Here are 6 crystals of space group P1 that contain tellurium with their lattice parameter c and lattice parameter b, all calculated with LDA in CP2K.

```
crystal         c (Å)  b (Å)
InAgTeSe       7.0373   7.01
Te5Se          7.2120   7.17
Ge2SnTe2Se     7.4495   7.18
MgZnCdHg3Te6   7.7927   7.79
Ga2In6Te6SeS   8.3909   8.36
Al3GaTeSeS2   10.0943   6.79
```

In this table, the lattice parameter c does not follow the lattice parameter b in any clear way. The lattice parameter b ranges from 6.79 Å for Al3GaTeSeS2 up to 8.36 Å for Ga2In6Te6SeS.